**Maximum zone-centre phonon frequency without LO shift, mean nearest-neighbour distance and longitudinal speed of sound of crystals that contain aluminium**

For 11 crystals that contain aluminium, the table reports the maximum zone-centre phonon frequency without LO shift, mean nearest-neighbour distance and longitudinal speed of sound. These are calculated values: LAMMPS was used with MEAM throughout.

```
crystal             max. phonon at Γ, no LO shift (cm⁻¹)  mean nearest-neighbour distance (Å)  longitudinal speed of sound (km/s)
Al3Co (P-6m2)                                      313.5                               2.5652                                 6.4
AlPd8 (I4/mmm)                                     228.7                               2.6691                                 4.7
AlN (NiAs type)                                    717.2                               2.0782                                10.7
AlN (rock salt)                                    448.3                               2.0456                                11.9
AlN (zinc blende)                                  804.5                               1.8901                                10.0
Al6Co (Immm)                                       384.5                               2.6538                                 6.6
Al3Co (Cu3Au type)                                 399.9                               2.6930                                 6.8
TiAl4Ni (Amm2)                                     405.7                               2.6960                                 7.0
MgAl (R-3m)                                        292.8                               3.0078                                 6.2
AlCo (CsCl type)                                   301.4                               2.4760                                 7.1
AlNi (CsCl type)                                   307.1                               2.4916                                 6.5
```

The highest longitudinal speed of sound in the table belongs to AlN (rock salt), at 11.9 km/s. The lowest belongs to AlPd8, at 4.7 km/s. There is a tendency, with some exceptions, for the longitudinal speed of sound to be higher in crystals where the maximum zone-centre phonon frequency without LO shift is higher. Al6Co and AlCo go against this tendency. The maximum zone-centre phonon frequency without LO shift of Al6Co (384.5 cm⁻¹) is higher than that of AlCo (301.4 cm⁻¹), yet its longitudinal speed of sound (6.6 km/s) is lower than the longitudinal speed of sound of AlCo (7.1 km/s). For the 3 crystals in the table that contain nitrogen, the longitudinal speed of sound averages 10.9 km/s, while the remaining crystals average 6.4 km/s.